### Point defects in crystals that contain oxygen: calculated change in volume per atom and maximum gap near the Fermi level

This table holds calculated values, not measured ones: the change in volume per atom and maximum gap near the Fermi level of 8 point defects in crystals that contain oxygen, obtained with PBEsol in the unnamed plane-wave code.

```
crystal  crystal structure                      defect  change in volume (%)  max. gap near the Fermi level (eV)
MgO              rock salt   F-doped, cell of 32 atoms                   3.5                                4.06
Sc2O3                 C2/m   F-doped, cell of 30 atoms                   0.3                                3.65
NaHO                P2_1/m                    6.25% Ba                  12.1                                2.49
TiO2              I4_1/amd                      10% Pd                   0.5                                1.65
Ta2O5                 Pmmn                    12.5% Pt                  -0.8                                1.16
ScVO4               I4_1/a  Ag-doped, cell of 24 atoms                   0.2                                0.88
ZnO               wurtzite  Mo-doped, cell of 36 atoms                   2.7                                0.78
InO                 I4/mmm                    5.56% Pb                   2.1                                0.23
```

There is no clear tendency linking the changes in volume per atom and the maximum gaps near the Fermi level of these crystals. I find the largest change in volume per atom for NaHO with 6.25% Ba, 12.1 %, and the smallest for Ta2O5 with 12.5% Pt, -0.8 %.